For 18 crystals of space group Pmn2_1, the minimum optical phonon frequency and longitudinal speed of sound given below were obtained from MACE-MPA-0 calculations carried out in MACE 0.3.16.

```
crystal     min. optical phonon at Γ (cm⁻¹)  longitudinal speed of sound (km/s)
Zr2Ni2SiGe                               87                                6.05
HfNbO4                                   17                                4.90
Ti2Ni2SiGe                              102                                6.49
NiPdGe                                   63                                4.01
NiPdGe2                                  78                                4.58
In2PCl                                   26                                3.70
ZrTaIr2Si2                               89                                5.53
WSiC2                                    94                                5.95
NbIr2MoSi2                               76                                5.76
ZrHfN                                    56                                5.40
CoPtSi2                                  71                                5.67
VMnP2                                   115                                6.35
FeSeS                                   132                                6.49
CoAuSi2                                  46                                4.85
MoSiGe                                  115                                6.96
V2CoRuSi2                                92                                6.56
HfCo2MoSi2                              101                                6.15
PdPtGe2                                  56                                4.08
```

A higher minimum optical phonon frequency is, for most entries, accompanied by a higher longitudinal speed of sound. Compared with HfNbO4, NiPdGe combines a higher minimum optical phonon frequency (63 cm⁻¹ versus 17 cm⁻¹) with a lower longitudinal speed of sound (4.01 km/s versus 4.90 km/s), contrary to the tendency stated above. NiPdGe2 and ZrHfN form another such case. With 78 cm⁻¹, NiPdGe2 has a higher minimum optical phonon frequency than ZrHfN with 56 cm⁻¹, but its longitudinal speed of sound is lower, at 4.58 km/s against 5.40 km/s.